This table covers 11 point defects in crystals that contain germanium. For each crystal it gives the change in volume per atom and distance to the site's neighbours. The values come from calculations with rev-vdW-DF2 in CP2K.

| crystal | crystal structure | defect | change in volume (%) | mean distance to neighbours (Å) |
|---|---|---|---|---|
| GeSiC2 | Amm2 | Bi-doped, cell of 32 atoms | -0.1 | 2.08 |
| Ge | P6_3/mmc | 1.39% Li | 0.0 | 2.45 |
| LaIrGe3 | I4mm | As-doped, cell of 25 atoms | 0.2 | 2.43 |
| Hf4Ni7Ge6 | Im-3m | 7.14% Pd | 1.0 | 2.56 |
| Si2GeC | R3m | B-doped, cell of 28 atoms | 1.1 | 2.09 |
| Si7Ge3 | R3m | Sb-doped, cell of 30 atoms | 1.5 | 2.62 |
| Si8GeSn3 | P31m | 4.17% Sb | 1.8 | 2.75 |
| SiGe | R3m | In-doped, cell of 30 atoms | 2.1 | 2.58 |
| SiGe4 | R-3m | Bi-doped, cell of 30 atoms | 3.3 | 2.75 |
| Ca2Ge2Sn | P4/mbm | 25% Sb | 5.1 | 2.73 |
| Ti2GeC | P6_3/mmc | 25% Si | 5.2 | 2.64 |

The change in volume per atom and the distance to the site's neighbours tend to rise together. There may be exceptions. The tendency does not hold for Ti2GeC with 25% Si and Si8GeSn3 with 4.17% Sb. The change in volume per atom of Ti2GeC with 25% Si is 5.2 %, that of Si8GeSn3 with 4.17% Sb is 1.8 %. The distance to the site's neighbours of Ti2GeC with 25% Si is 2.64 Å, that of Si8GeSn3 with 4.17% Sb is 2.75 Å, so it is smaller for Ti2GeC with 25% Si. Group the crystals by whether they contain carbon. There are 3 that do, with a mean distance to the site's neighbours of 2.27 Å. The others have a mean distance to the site's neighbours of 2.61 Å.